Density of states near the Fermi level, lattice parameter a and net spin moment per atom of crystals of the CsCl type, calculated values

The table lists the density of states near the Fermi level, lattice parameter a and net spin moment per atom of 11 crystals of the CsCl type, calculated with LDA in SIESTA 5.4.2.

| crystal | DOS within 0.2 eV of the Fermi level (states/eV per atom) | a (Å) | net moment per atom (μB) |
|---|---|---|---|
| MnZn | 0.606 | 2.8868 | 1.3 |
| MnAu | 0.712 | 3.1240 | 2.0 |
| MnNi | 0.946 | 2.8305 | 2.1 |
| CoSi | 1.035 | 2.7312 | 0.1 |
| CoPb | 1.086 | 3.2111 | 0.4 |
| MnFe | 1.161 | 2.7450 | 1.5 |
| FeAg | 1.294 | 3.0291 | 1.4 |
| HfCu | 1.332 | 3.1492 | 0.0 |
| ZnCo | 1.454 | 2.7948 | 0.3 |
| FePd | 1.510 | 2.9653 | 1.7 |
| FeNi | 1.580 | 2.7758 | 1.7 |

The largest net spin moment per atom in the table belongs to MnNi (2.1 μB). The smallest belongs to HfCu (0.0 μB). Comparing density of states near the Fermi level with net spin moment per atom across the table reveals no clear trend.